# Calculated change in volume per atom and density of states near the Fermi level of point defects in crystals that contain niobium

The table below lists the calculated change in volume per atom and density of states near the Fermi level of 10 point defects in crystals that contain niobium, obtained with r2SCAN in VASP 6.6.1.

```
crystal     crystal structure                      defect  change in volume (%)  DOS within 0.4 eV of the Fermi level (states/eV per atom)
NbW2              cubic Laves  Hf-doped, cell of 24 atoms                   0.5                                                        0.8
NbMo                     Cmm2                     8.33% W                  −0.5                                                        0.7
NbRh3              Cu3Au type                    4.17% Pd                   0.2                                                        0.6
Hf2NbVC4                 Pmmm                       25% N                  −1.4                                                        0.5
Nb2AlMo2C3           P6_3/mmc                      25% Cd                   1.1                                                        0.4
TaNb3C4                 Pm-3m  Zr-doped, cell of 32 atoms                   1.0                                                        0.3
Ti2NbAl9                 C2/m  Ga-doped, cell of 36 atoms                  −0.1                                                        0.3
TiNbC2                   R-3m  Ta-doped, cell of 28 atoms                   0.7                                                        0.3
Ta2NbSi6                 C222                    16.7% Al                   2.0                                                        0.2
NbN                 NiAs type  Pb-doped, cell of 36 atoms                   2.6                                                        0.2
```

Reading down the column, Pb-doped NbN has the largest change in volume per atom, 2.6 %, and Hf2NbVC4 with 25% N the smallest, −1.4 %. As a rule, though not without exceptions, a higher density of states near the Fermi level goes with a smaller change in volume per atom in this table. Compare Hf-doped NbW2 with Hf2NbVC4 with 25% N. With 0.8 states/eV per atom against 0.5 states/eV per atom, Hf-doped NbW2 has the higher density of states near the Fermi level, and still its change in volume per atom is larger: 0.5 % against −1.4 %. Likewise, compare Nb2AlMo2C3 with 25% Cd with Ga-doped Ti2NbAl9. The density of states near the Fermi level of Nb2AlMo2C3 with 25% Cd is higher (0.4 states/eV per atom versus 0.3 states/eV per atom), and still its change in volume per atom of 1.1 % is larger than that of Ga-doped Ti2NbAl9, which is −0.1 %.